The 7 crystals of space group R3m in the table below are compared by their maximum zone-centre phonon frequency without LO shift, estimated Vickers hardness and longitudinal speed of sound, which were computed with UPET at the PET-OMat-S level.

```json
[
  {"crystal": "Al3Ga4Sb7", "max. phonon at Γ, no LO shift (cm⁻¹)": 316.1, "estimated Vickers hardness (GPa)": 4.34, "longitudinal speed of sound (km/s)": 4.2},
  {"crystal": "AlInAs2", "max. phonon at Γ, no LO shift (cm⁻¹)": 335.1, "estimated Vickers hardness (GPa)": 4.64, "longitudinal speed of sound (km/s)": 4.6},
  {"crystal": "Ga5SbAs3P", "max. phonon at Γ, no LO shift (cm⁻¹)": 337.1, "estimated Vickers hardness (GPa)": 5.57, "longitudinal speed of sound (km/s)": 4.6},
  {"crystal": "GaIn4P5", "max. phonon at Γ, no LO shift (cm⁻¹)": 344.3, "estimated Vickers hardness (GPa)": 4.98, "longitudinal speed of sound (km/s)": 4.8},
  {"crystal": "Ga3In4P7", "max. phonon at Γ, no LO shift (cm⁻¹)": 355.5, "estimated Vickers hardness (GPa)": 5.42, "longitudinal speed of sound (km/s)": 5.1},
  {"crystal": "GaIn2B2P5", "max. phonon at Γ, no LO shift (cm⁻¹)": 711.2, "estimated Vickers hardness (GPa)": 6.03, "longitudinal speed of sound (km/s)": 5.6},
  {"crystal": "Al3B2P5", "max. phonon at Γ, no LO shift (cm⁻¹)": 706.3, "estimated Vickers hardness (GPa)": 8.99, "longitudinal speed of sound (km/s)": 8.5}
]
```

At 8.5 km/s, the longitudinal speed of sound of Al3B2P5 is the highest in the table, whereas Al3Ga4Sb7 has the lowest longitudinal speed of sound, with 4.2 km/s. There is a tendency in the table for a higher longitudinal speed of sound to go together with a higher maximum zone-centre phonon frequency without LO shift, even if not every crystal fits it. An example that breaks the trend is Al3B2P5, whose longitudinal speed of sound of 8.5 km/s is higher than the 5.6 km/s of GaIn2B2P5, but whose maximum zone-centre phonon frequency without LO shift of 706.3 cm⁻¹ is lower than the 711.2 cm⁻¹ of GaIn2B2P5.